Calculated values of mean nearest-neighbour distance, minimum direct gap and density for 9 crystals of space group Fdd2 follow. Method: PBEsol. Program: GPAW 26.7.0. Mean atomic mass is taken from the formula, not from the calculations.

| crystal | mean nearest-neighbour distance (Å) | minimum direct gap (eV) | mean atomic mass (u) | density (g/cm³) |
|---|---|---|---|---|
| Cs2Te | 3.695 | 2.111 | 131.1 | 4.08 |
| Sr3P4 | 2.576 | 1.008 | 55.3 | 3.64 |
| Sb2Se5 | 2.464 | 1.213 | 91.2 | 5.08 |
| As2Se5 | 2.373 | 1.511 | 77.8 | 4.40 |
| P2Se5 | 2.170 | 0.514 | 65.3 | 3.86 |
| ZrP2S6 | 2.089 | 2.040 | 38.4 | 2.33 |
| TiP2S6 | 2.072 | 1.418 | 33.6 | 2.17 |
| PtF4 | 1.909 | 1.359 | 54.2 | 7.01 |
| ZrSiN2F2 | 1.756 | 3.046 | 30.9 | 4.32 |

A larger mean nearest-neighbour distance mostly goes with a higher mean atomic mass in this table. One case against the trend: for Sr3P4 the mean nearest-neighbour distance is 2.576 Å and the mean atomic mass is 55.3 u, for As2Se5 the mean nearest-neighbour distance is 2.373 Å and the mean atomic mass is 77.8 u. The larger mean nearest-neighbour distance here comes with the lower mean atomic mass.